# Formation energy, density and volume per atom of crystals of space group R-3m that contain nitrogen

The table below lists the formation energy, density and volume per atom of 11 crystals of space group R-3m that contain nitrogen, all calculated with PET-OMAD-S in UPET.

| crystal | formation energy (eV/atom) | density (g/cm³) | volume per atom (Å³) |
|---|---|---|---|
| Hf2CN | −1.557 | 13.46 | 11.8 |
| Zr2Nb3N5 | −1.494 | 8.04 | 11.0 |
| Nb5C2N3 | −0.994 | 8.18 | 10.8 |
| Nb4CN3 | −1.078 | 8.26 | 10.7 |
| HfTiN2 | −1.927 | 10.17 | 10.4 |
| Hf2Ti2VN5 | −1.762 | 9.57 | 10.0 |
| Sr2N | −0.640 | 3.44 | 30.5 |
| Hf5N4 | −1.749 | 13.88 | 12.6 |
| Ti2Nb3N5 | −1.502 | 7.36 | 10.0 |
| Ba2HN | −0.563 | 5.19 | 23.2 |
| Ti3VC2N2 | −1.379 | 5.52 | 9.3 |

The formation energy tends to run against the density, being lower for most crystals whose density is higher. A counterexample is Nb4CN3, whose density (8.26 g/cm³) is higher than that of Ti2Nb3N5 (7.36 g/cm³) but whose formation energy (−1.078 eV/atom) is higher than the value for Ti2Nb3N5 (−1.502 eV/atom). Taken as a group, the 4 crystals that contain hafnium average −1.749 eV/atom in formation energy, against −1.093 eV/atom for all other entries.